Here are 10 crystals of space group Pmm2, each with its volume per atom and formation energy. None of these numbers is measured. They come from PBEsol calculations that I ran in GPAW 26.7.0.

```
crystal	volume per atom (Å³)	formation energy (eV/atom)
GeSnPb2	34.4	0.22
Cu3SbS4	19.3	-0.20
BaSrZrTiO6	13.4	-3.28
RhRu3	13.4	0.00
TiCu6W	12.5	0.12
ZrTaAl12WMo	15.6	-0.30
Al5NiRh2	13.9	-0.57
Si6GeC5	11.6	-0.02
Fe3Co4Ni4Pt	11.1	-0.07
AlGaB2Sb4	22.9	0.62
```

There is no obvious pattern connecting the formation energy with the volume per atom in this set. Of all the crystals in the table, AlGaB2Sb4 has the highest formation energy, 0.62 eV/atom. The lowest formation energy, -3.28 eV/atom, belongs to BaSrZrTiO6.